The table below lists the outward shift of the neighbours, gap between filled and empty levels and defect formation energy of 14 platinum vacancies. All values were calculated with PBEsol in VASP 6.6.1.

```
crystal	crystal structure	defect	mean outward shift of neighbours (Å)	gap between filled and empty levels (eV)	defect formation energy (eV)
PdPtS4	–	Pt vacancy, sheet, cell of 35 atoms	-0.37	0.572	4.156
Pt2TeSe3	–	Pt vacancy (next to 3 Se and 3 Te), sheet, cell of 23 atoms	0.13	0.000	2.317
Rb2PtCl6	Fm-3m	Pt vacancy, cell of 35 atoms	-0.08	0.686	5.456
K2PtCl6	Fm-3m	Pt vacancy, cell of 35 atoms	0.05	0.000	7.105
Li2PtH4	I4/mmm	Pt vacancy, cell of 27 atoms	-0.41	0.986	2.813
PtS	P4_2/mmc	Pt vacancy, +1.5% biaxial strain in the (001) plane, cell of 31 atoms	0.01	0.000	2.273
NaPt2Se3	P6_3mc	Pt vacancy (4-fold site), cell of 23 atoms	0.15	0.141	1.730
YPtSb	half-Heusler	Pt vacancy, cell of 23 atoms	-0.07	0.212	1.674
PtSnTe2S2	Cm	Pt vacancy, cell of 23 atoms	-0.12	0.000	1.805
PtS2	–	Pt vacancy, sheet, cell of 35 atoms	-0.12	0.587	2.914
PdPtTe4	P2_1/c	Pt vacancy, cell of 23 atoms	-0.06	0.000	0.895
ScPtSb	half-Heusler	Pt vacancy, cell of 23 atoms	-0.08	0.248	2.351
Ti2Pt2SiGe	R3m	Pt vacancy (next to 3 Ge, 1 Si and 4 Ti), cell of 23 atoms	-0.14	0.735	3.216
HfPtSi	Pnma	Pt vacancy, cell of 23 atoms	-0.04	0.000	3.139
```

A larger gap between filled and empty levels mostly goes with a smaller outward shift of the neighbours in this table, but not in every case. An exception to this tendency is formed by the Pt vacancy in NaPt2Se3 and the Pt vacancy in PtSnTe2S2. The gap between filled and empty levels of the Pt vacancy in NaPt2Se3 is larger (0.141 eV against 0.000 eV), yet its outward shift of the neighbours (0.15 Å) is larger than that of the Pt vacancy in PtSnTe2S2 (-0.12 Å). If only the 3 crystals that contain tellurium are considered, a mean gap between filled and empty levels of 0.000 eV is obtained, compared with 0.379 eV for the remaining crystals.

Here the defects carry no charge. Atoms are taken from or given to the pure elements when the energies are calculated.